# Mean nearest-neighbour distance and formation energy of crystals of three elements

Calculations with PET-OMat-S, run in UPET, provide the mean nearest-neighbour distance and formation energy of the 12 crystals of three elements in the table below.

| crystal | structure | mean nearest-neighbour distance (Å) | formation energy (eV/atom) |
|---|---|---|---|
| Rb2SnCl6 | Fm-3m | 2.744 | -1.677 |
| In2SbAs | C222 | 2.911 | 0.018 |
| Co2Rh2Ru | I4/mmm | 2.560 | 0.054 |
| In4Cu7Pd | P-3m1 | 2.652 | -0.024 |
| Fe9PdPt2 | P4/mmm | 2.636 | -0.033 |
| Ni3Au2Sn2 | C2/m | 2.583 | -0.041 |
| Al5Ni2Ru3 | P2/m | 2.527 | -0.704 |
| TaCo4W | P-6m2 | 2.465 | -0.105 |
| FeNi2Pt | R3m | 2.527 | -0.014 |
| MgCdSe2 | I-42d | 2.620 | -0.938 |
| Hf3Si3N8 | R3 | 1.808 | -1.211 |
| Co3Ni2Ru | Pmmm | 2.458 | 0.083 |

The smallest mean nearest-neighbour distance belongs to Hf3Si3N8 (1.808 Å), the largest mean nearest-neighbour distance to In2SbAs (2.911 Å). We find no clear pattern between the formation energy and the mean nearest-neighbour distance in these crystals.